The table lists the formation energy, lattice parameter a and density of 18 crystals with the Heusler structure, calculated with PET-MAD-S 1.6 in UPET.

```
crystal  formation energy (eV/atom)  a (Å)  density (g/cm³)
InRu2W                         0.08   6.29           13.376
LiAg2Pb                       -0.09   6.79            9.109
Zn2CuAu                       -0.17   6.09           11.494
Li2MgCd                       -0.17   6.63            3.435
AuHgPd2                       -0.19   6.48           14.898
Li2MgTl                       -0.23   6.69            5.372
Li2MgIn                       -0.27   6.67            3.430
LiCuPd2                       -0.30   5.95            8.952
Li2CuP                        -0.31   5.79            3.703
ScAlAg2                       -0.33   6.56            6.760
ScInAg2                       -0.33   6.74            8.136
Li2CuAs                       -0.35   5.97            4.754
Li2MgSn                       -0.37   6.62            3.595
InAuPd2                       -0.45   6.45           13.008
LaMgHg2                       -0.51   7.38            9.339
LiPd2Ge                       -0.59   6.03            8.869
Ca2AuBi                       -0.92   7.60            7.354
Al2PtIr                       -0.98   6.07           13.088
```

Of all entries, Ca2AuBi reaches the largest lattice parameter a (7.60 Å), while Li2CuP stays at the smallest (5.79 Å). The density and the lattice parameter a show no clear relation in this table.